**Point defects in crystals that contain aluminium: maximum atomic spin moment and maximum gap near the Fermi level**

Take 9 point defects in crystals that contain aluminium. Their maximum atomic spin moment and maximum gap near the Fermi level, as listed below, were obtained from PBEsol calculations in VASP 6.6.1. The atoms were not relaxed in these runs. That step had been done before, with PBE.

| crystal | crystal structure | defect | max. spin moment of an atom (μB) | max. gap near the Fermi level (eV) |
|---|---|---|---|---|
| Al3As2P | Imm2 | As vacancy, cell of 29 atoms | 0.05 | 0.762 |
| MgAl2O4 | Imma | Zn-doped, cell of 28 atoms | 0.13 | 3.850 |
| Al5As3P2 | R3m | Al-on-P antisite (site 2 of 2), cell of 70 atoms | 0.15 | 0.455 |
| ScAlGa2N4 | P3m1 | Zr-doped, cell of 32 atoms | 0.15 | 2.156 |
| AlCl3 | – | 12.5% Ge, sheet | 0.26 | 3.491 |
| Zn2Al3InO8 | Cm | Al vacancy (site 2 of 3), cell of 27 atoms | 0.38 | 2.142 |
| CaAlF5 | C2/c | Ge-doped, cell of 28 atoms | 0.39 | 3.299 |
| Al2InN3 | Cm | Al vacancy (site 2 of 4), cell of 35 atoms | 0.44 | 1.173 |
| La2YAlO6 | R-3 | 16.7% N | 0.51 | 2.811 |

In the table, La2YAlO6 with 16.7% N has the largest maximum atomic spin moment. That value is 0.51 μB. At the other end sits the As vacancy in Al3As2P, with 0.05 μB. The maximum atomic spin moment and the maximum gap near the Fermi level do not track each other here. Knowing one tells you little about the other.